**Band gap, ionisation energy and electron affinity of sheets that contain tin**

The table below lists the band gap, ionisation energy and electron affinity of 11 sheets that contain tin, all calculated with r2SCAN in VASP.

| crystal | band gap (eV) | ionisation energy (eV) | electron affinity (eV) |
|---|---|---|---|
| SnTe | 1.01 | 4.273 | 3.26 |
| PtSnTe4 | 0.22 | 5.013 | 4.80 |
| SnTe2 | 0.00 | 5.392 | 5.37 |
| PtSnSe4 | 1.05 | 5.779 | 4.72 |
| Pt2SnTe2Se2S2 | 1.50 | 5.822 | 4.32 |
| GeSnSe4 | 0.51 | 6.112 | 5.60 |
| HfSn2Se6 | 0.66 | 6.229 | 5.56 |
| Sn3Te2S4 | 1.08 | 6.236 | 5.15 |
| SnPHO3 | 4.61 | 6.397 | 1.79 |
| ZrHfSn2S8 | 1.67 | 6.959 | 5.28 |
| GeSn2S6 | 1.65 | 6.976 | 5.33 |

As a rule of thumb for this table, a higher ionisation energy goes along with a larger band gap, though not in every case. One exception to this is SnTe2, which has a higher ionisation energy than SnTe (5.392 eV against 4.273 eV), yet its band gap of 0.00 eV is smaller than the 1.01 eV of SnTe. The largest band gap in the table belongs to SnPHO3 (4.61 eV), and the smallest to SnTe2 (0.00 eV).